**Mean nearest-neighbour distance and surface energy across films with (110) faces**

The table below lists the mean nearest-neighbour distance and surface energy of 9 films with (110) faces, calculated with PET-OMat-S in UPET 0.3.1.

| crystal | crystal structure | film | mean nearest-neighbour distance (Å) | surface energy (J/m²) |
|---|---|---|---|---|
| Mg3BN3(110) | P4/mmm | 4.4 Å | 1.761 | 0.687 |
| LiAl(110) | Fd-3m | 11.2 Å | 2.718 | 0.719 |
| GaIr(110) | CsCl type | 10.8 Å | 2.588 | 1.071 |
| CoNiSiGe(110) | Pmc2_1 | 8.4 Å | 2.274 | 1.405 |
| MoSiGe(110) | I4mm | 11.5 Å | 2.588 | 1.665 |
| TiNiSi(110) | half-Heusler | 7.9 Å | 2.340 | 2.275 |
| VNi2(110) | Immm | 10.2 Å | 2.450 | 2.332 |
| Fe(110) | bcc | 8.0 Å | 2.455 | 2.582 |
| Mo(110) | bcc | 8.9 Å | 2.651 | 2.772 |

The surface energy is highest for Mo(110), where it reaches 2.772 J/m², and lowest for Mg3BN3(110), where it comes to 0.687 J/m². Within this set of crystals, the mean nearest-neighbour distance and the surface energy vary without any clear connection between them.